## Calculated band gaps for crystals that contain oxygen

This table covers 11 crystals that contain oxygen. Its columns hold the band gaps, which we obtain from LDA calculations in GPAW 26.7.0. The structures come from an earlier relaxation with PBEsol. Unlike the other columns, the mean atomic mass is not a calculated result but follows from the formula.

\begin{tabular}{lrr}
\hline
crystal & band gap (eV) & mean atomic mass (u) \\
\hline
Nb2CO (R-3m) & 0.0 & 53.46 \\
Ti3NbO8 (C2/m) & 0.0 & 30.37 \\
Ti3SiO4 (Imm2) & 0.0 & 29.46 \\
TiNbV2O8 (Immm) & 0.0 & 30.89 \\
Ba2NbVO6 (P4/mmm) & 0.0 & 51.45 \\
ScFe2BiO6 (R3) & 0.6 & 46.16 \\
Li2MnO2 (P-3m1) & 0.7 & 20.16 \\
Zn3SnO4 (Cm) & 0.8 & 47.36 \\
Zr2HfTiO8 (Imm2) & 2.5 & 44.73 \\
Ca2ZnWO6 (Fm-3m) & 2.6 & 42.54 \\
BaGeO3 (P6\_3/mmc) & 3.6 & 51.59 \\
\hline
\end{tabular}

The band gap does not follow the mean atomic mass in any clear way across these crystals. If we take the 4 crystals that contain niobium, their band gap averages 0.0 eV. The rest average 1.5 eV. A similar mean atomic mass does not guarantee a similar band gap: Ba2NbVO6 and BaGeO3 give 51.45 u and 51.59 u, but 0.0 eV and 3.6 eV.

With LDA, calculated band gaps usually fall below the measured ones.